# Calculated mean nearest-neighbour distance, electron affinity, band gap and ionisation energy of single layers

The table collects calculated mean nearest-neighbour distance, electron affinity, band gap and ionisation energy for 15 single layers. The method was PBEsol, and the program GPAW 26.7.0.

| crystal | mean nearest-neighbour distance (Å) | electron affinity (eV) | band gap (eV) | ionisation energy (eV) |
|---|---|---|---|---|
| ScSbI6 | 2.883 | 3.9 | 2.22 | 6.11 |
| SrO | 2.446 | 1.2 | 2.13 | 3.32 |
| BePS3 | 2.107 | 4.0 | 1.98 | 6.02 |
| In3Te2S | 2.626 | 3.9 | 1.75 | 5.69 |
| CdPO3 | 1.722 | 6.0 | 1.59 | 7.63 |
| GeSn3C4 | 1.958 | 3.3 | 1.36 | 4.69 |
| WTeS | 2.512 | 3.5 | 1.35 | 4.87 |
| WMoS2O2 | 2.137 | 4.3 | 1.27 | 5.55 |
| In2Cd2O5 | 2.224 | 6.8 | 0.92 | 7.72 |
| Cs2O | 2.821 | 1.1 | 0.87 | 1.93 |
| GeSnPBr | 2.575 | 4.4 | 0.79 | 5.20 |
| ZrHfSnSeS5 | 2.533 | 5.5 | 0.74 | 6.23 |
| In2Sb4Te3Se6 | 2.796 | 5.1 | 0.28 | 5.34 |
| Zr4TeSeS6 | 2.572 | 5.3 | 0.25 | 5.51 |
| HfSnSeS3 | 2.567 | 6.2 | 0.00 | 6.26 |

By and large, ionisation energy and electron affinity rise together in this table, with a higher ionisation energy usually meaning a larger electron affinity. An exception is ScSbI6: its ionisation energy is higher than that of In2Sb4Te3Se6 (6.11 eV against 5.34 eV), yet its electron affinity is smaller (3.9 eV against 5.1 eV). The ionisation energy ranges from 1.93 eV for Cs2O to 7.72 eV for In2Cd2O5.